The table lists the band gaps of 8 crystals that contain zinc, calculated with PBEsol+D3 in SIESTA 5.4.2. Structures: relaxed in advance with HSE06, not with the method used for these values. The column for mean atomic mass follows directly from each formula and involves no calculation of the crystal.

| crystal | structure | mean atomic mass (u) | band gap (eV) |
|---|---|---|---|
| ZnSe | P6_3mc | 72.18 | 1.32 |
| ZnS | P6_3mc | 48.72 | 2.22 |
| InGaZnO4 | R3m | 44.85 | 1.31 |
| Mg2Zn2HgSe5 | I-4m2 | 77.48 | 1.01 |
| MgZn2Hg2Te5 | I-4m2 | 119.42 | 0.48 |
| ZnO | P6_3mc | 40.69 | 0.82 |
| MgZn2N2 | P-3m1 | 36.62 | 0.37 |
| ZnSiAs2 | I-42d | 60.83 | 1.19 |

For these crystals, the band gap is not a useful indicator of the mean atomic mass.